Below are calculated volume per atom and formation energy for 12 crystals that contain nitrogen. The values come from PBE calculations run in CP2K.

```json
[
  {"crystal": "Zr2Ti3N5", "structure": "C2/m", "volume per atom (Å³)": 10.8, "formation energy (eV/atom)": -1.7465},
  {"crystal": "Hf5CN4", "structure": "R-3m", "volume per atom (Å³)": 11.8, "formation energy (eV/atom)": -1.7062},
  {"crystal": "ZrTi4N5", "structure": "I4/m", "volume per atom (Å³)": 10.2, "formation energy (eV/atom)": -1.7052},
  {"crystal": "Hf2TiCN2", "structure": "I4/mmm", "volume per atom (Å³)": 11.2, "formation energy (eV/atom)": -1.6392},
  {"crystal": "Zr3Hf2TiC2N4", "structure": "Amm2", "volume per atom (Å³)": 12.0, "formation energy (eV/atom)": -1.5459},
  {"crystal": "HfGeN2O", "structure": "Cm", "volume per atom (Å³)": 15.9, "formation energy (eV/atom)": -1.3095},
  {"crystal": "Mg2SiSnN4", "structure": "I-4", "volume per atom (Å³)": 12.7, "formation energy (eV/atom)": -0.6569},
  {"crystal": "NbCrMo2N4", "structure": "P-3m1", "volume per atom (Å³)": 9.9, "formation energy (eV/atom)": -0.6179},
  {"crystal": "TaMoCN", "structure": "R3m", "volume per atom (Å³)": 10.9, "formation energy (eV/atom)": -0.5323},
  {"crystal": "GaInN2", "structure": "R3m", "volume per atom (Å³)": 14.1, "formation energy (eV/atom)": -0.1257},
  {"crystal": "B2AsN", "structure": "P-4m2", "volume per atom (Å³)": 9.7, "formation energy (eV/atom)": 0.1183},
  {"crystal": "Ga2SbN", "structure": "P3m1", "volume per atom (Å³)": 20.1, "formation energy (eV/atom)": 0.2057}
]
```

The largest volume per atom belongs to Ga2SbN and the smallest volume per atom to B2AsN. There is no clear relation between volume per atom and formation energy in this table. With almost equal volumes per atom, 10.8 Å³ and 10.9 Å³, Zr2Ti3N5 and TaMoCN still differ clearly in formation energy: −1.7465 eV/atom against −0.5323 eV/atom.

Some of the crystals exist only on paper. The calculations do not settle which can be made.